Calculated densities of states near the Fermi level for crystals that contain silicon

The rows hold 9 crystals that contain silicon. Their densities of states near the Fermi level are calculated values, obtained with LDA in VASP 6.6.1. The structures were relaxed beforehand with r2SCAN. Mean atomic masses follow from the formulas. They are not results of the calculations.

| crystal | DOS within 0.2 eV of the Fermi level (states/eV per atom) | mean atomic mass (u) |
|---|---|---|
| ZrTa3Si4 (Pm) | 0.508 | 93.30 |
| Cd3SiS (P3m1) | 0.391 | 79.47 |
| HfTa2Si6 (C222) | 0.212 | 78.77 |
| Hf2Co4Si3Ge (Amm2) | 0.567 | 74.96 |
| Ti2NbMoSi4 (Pmm2) | 0.573 | 49.62 |
| V2Co4Si3Ge (Amm2) | 0.898 | 49.45 |
| Si3Ge4C (Cm) | 0.117 | 48.35 |
| TiSi (Pnma) | 0.321 | 37.98 |
| MoSiC2 (P3m1) | 0.326 | 37.01 |

No clear link between density of states near the Fermi level and mean atomic mass appears here. Compare Hf2Co4Si3Ge (density of states near the Fermi level 0.567 states/eV per atom, mean atomic mass 74.96 u) with Ti2NbMoSi4 (density of states near the Fermi level 0.573 states/eV per atom, mean atomic mass 49.62 u). The density of states near the Fermi level is nearly equal, the mean atomic mass is not. The density of states near the Fermi level ranges from 0.117 states/eV per atom for Si3Ge4C to 0.898 states/eV per atom for V2Co4Si3Ge.